Listed here are 8 films that contain oxygen together with their electron affinity, ionisation energy and minimum direct gap, each calculated with r2SCANh in the unnamed code. Prior to these calculations, all structures had been relaxed using PBEsol.

\begin{tabular}{lrrrrr}
\hline
crystal & crystal structure & film & electron affinity (eV) & ionisation energy (eV) & minimum direct gap (eV) \\
\hline
Cs2CuAuO2(010) & C2/m & 5.8 Å & 0.6 & 2.391 & 1.8 \\
La3YO6(11-20) & P3m1 & 7.7 Å & 0.8 & 4.681 & 4.0 \\
InCuO2(11-20) & R-3m & 9.9 Å & 3.7 & 4.943 & 1.2 \\
Mg3ZnO4(110) & P4/mmm & 10.6 Å & 1.6 & 5.494 & 4.4 \\
HfCdO3(11-20) & R3c & 11.0 Å & 3.5 & 7.086 & 3.6 \\
GaInO3(100) & C2/m & 6.4 Å & 4.2 & 7.652 & 3.5 \\
VTlO3(010) & Pbcm & 21.9 Å & 4.0 & 7.706 & 3.7 \\
HfSiO4(010) & Cmmm & 6.5 Å & 4.7 & 8.255 & 3.5 \\
\hline
\end{tabular}

There is a general tendency for the electron affinity to be larger in crystals whose ionisation energy is higher. Mg3ZnO4(110) and InCuO2(11-20) run against this tendency. Mg3ZnO4(110) has the higher ionisation energy of the two (5.494 eV against 4.943 eV), yet its electron affinity is smaller (1.6 eV against 3.7 eV). The electron affinity ranges from 0.6 eV for Cs2CuAuO2(010) to 4.7 eV for HfSiO4(010).